### Results for crystals that contain tantalum: maximum zone-centre phonon frequency without LO shift and elastic constant C11

The table lists the maximum zone-centre phonon frequency without LO shift and elastic constant C11 of 10 crystals that contain tantalum, calculated with PET-OMat-S in UPET.

| crystal | max. phonon at Γ, no LO shift (cm⁻¹) | C11 (GPa) |
|---|---|---|
| TaAlC2 (P6_3mc) | 803.1 | 286.60 |
| Ta2NbMoP4 (P3m1) | 418.8 | 284.62 |
| TaVS8 (P422) | 389.3 | 163.26 |
| TaAl (P4/mmm) | 295.5 | 333.45 |
| KTaSO2 (P4mm) | 530.0 | 173.58 |
| MgTa11Si8 (P4/m) | 454.4 | 326.81 |
| Ti2TaRu3 (P4/mmm) | 308.6 | 346.49 |
| TaC (rock salt) | 517.7 | 666.84 |
| Ta3Cu (Cu3Au type) | 189.6 | 179.13 |
| TaNbGa6 (P4/mmm) | 239.4 | 218.22 |

No tendency connects the elastic constant C11 with the maximum zone-centre phonon frequency without LO shift among these crystals. With 803.1 cm⁻¹, TaAlC2 has the highest maximum zone-centre phonon frequency without LO shift of all, while the maximum zone-centre phonon frequency without LO shift of Ta3Cu, 189.6 cm⁻¹, is the lowest in the table.